Debye temperature and maximum zone-centre phonon frequency without LO shift of crystals of space group P-3m1

Below are 18 crystals of space group P-3m1. The columns give their Debye temperature and maximum zone-centre phonon frequency without LO shift. These values come from PET-MAD-S 1.6 calculations in UPET 0.3.1. The column for mean atomic mass needs no calculation. It follows directly from the formula.

```
crystal	mean atomic mass (u)	elastic Debye temperature (K)	max. phonon at Γ, no LO shift (cm⁻¹)
InAg2Au	131.9	172.20	165
Lu2ScGa9	85.2	324.80	240
Hf2MoN3	82.5	418.46	585
Mg2PbSe3	82.1	283.42	308
K2AgBr3	71.0	149.58	162
Be2PbP2	57.4	336.59	485
Nb3Mo3C2N4	53.9	656.26	585
Zr2MoN3	53.4	497.49	560
SrCaCu2P2	52.8	405.22	267
Ti3WN4	47.9	730.45	560
Rb4TiPtF12	45.2	244.88	607
TiMoN2	43.0	770.18	553
Ti3Mo3C2N4	42.6	759.53	684
TiNbN2	42.2	800.97	695
NbAl5	38.0	303.34	376
KTiS2	37.8	419.02	404
NaLiNb2O4	35.0	617.46	652
NaLiV2O4	24.5	801.81	747
```

Of all crystals here, NaLiV2O4 has the highest Debye temperature. Its value is 801.81 K. The lowest Debye temperature is that of K2AgBr3, at 149.58 K. Crystals with a higher Debye temperature mostly have a higher maximum zone-centre phonon frequency without LO shift as well. This is a tendency, not a strict rule.

Compare KTiS2 with Rb4TiPtF12. The Debye temperature is higher for KTiS2, at 419.02 K against 244.88 K. The maximum zone-centre phonon frequency without LO shift of KTiS2, 404 cm⁻¹, is nevertheless lower than that of Rb4TiPtF12, 607 cm⁻¹. The 7 crystals that contain nitrogen have a mean Debye temperature of 661.91 K. The remaining crystals average 368.94 K.